The table lists the density, shortest interatomic distance and volume per atom of 8 crystals with the diamond structure, calculated with PBE in the unnamed code.

```
crystal  density (g/cm³)  shortest distance (Å)  volume per atom (Å³)
Hf                  8.46                   2.83                 35.13
Zr                  4.90                   2.72                 31.07
Ga                  4.55                   2.55                 25.43
Ti                  3.47                   2.46                 22.90
Ir                 14.80                   2.41                 21.57
Si                  2.28                   2.37                 20.46
Ru                  8.27                   2.36                 20.30
Ni                  5.88                   2.21                 16.58
```

Ni shows the smallest shortest interatomic distance, 2.21 Å, and Hf the largest, 2.83 Å. The order by volume per atom and the order by shortest interatomic distance match completely.